Results for films with (11-20) faces: ionisation energy, electron affinity and band gap

Calculations with PBEsol+D3(BJ) in SIESTA gave the ionisation energy, electron affinity and band gap of the 13 films with (11-20) faces listed here. The geometries had been relaxed with a different method, PBEsol, prior to these calculations.

```
crystal,crystal structure,film,ionisation energy (eV),electron affinity (eV),band gap (eV)
KSr2AsI2(11-20),P-6m2,6.7 Å,2.1,1.760,0.3
K4ZnAs2(11-20),R-3m,8.5 Å,2.3,2.015,0.3
NaAlO2(11-20),R-3m,8.6 Å,4.9,1.743,3.2
AlIn4As5(11-20),R3m,8.5 Å,5.0,3.863,1.1
Ga2AsP(11-20),R3m,7.8 Å,5.1,3.996,1.1
In5As2P3(11-20),R3m,8.4 Å,5.1,3.836,1.2
ZnCdTe2(11-20),R3m,6.6 Å,5.3,3.594,1.7
Al2GaIn2As5(11-20),R3m,4.1 Å,5.3,3.543,1.7
MgZnCd3Te5(11-20),R3m,4.5 Å,5.5,2.975,2.5
AlP(11-20),wurtzite,5.8 Å,5.6,4.391,1.2
Zn4HgS5(11-20),R3m,3.8 Å,6.1,3.397,2.7
InGaZnO4(11-20),R3m,6.6 Å,6.4,4.689,1.7
AlGaO3(11-20),R3c,7.3 Å,7.0,4.828,2.2
```

Of all entries, the electron affinity of AlGaO3(11-20) was largest (4.828 eV), and that of NaAlO2(11-20) was smallest (1.743 eV). Crystals with a larger electron affinity mostly had a higher ionisation energy as well. One exception was AlIn4As5(11-20): its electron affinity was larger than that of MgZnCd3Te5(11-20) (3.863 eV against 2.975 eV), yet its ionisation energy was lower (5.0 eV against 5.5 eV). Another exception was found for Ga2AsP(11-20) and Zn4HgS5(11-20). The electron affinity of Ga2AsP(11-20), 3.996 eV, was larger than that of Zn4HgS5(11-20), 3.397 eV, but the ionisation energy of Ga2AsP(11-20), 5.1 eV, was lower than that of Zn4HgS5(11-20), 6.1 eV. The mean electron affinity was 4.264 eV for the 4 crystals that contain gallium, and 3.064 eV for the rest.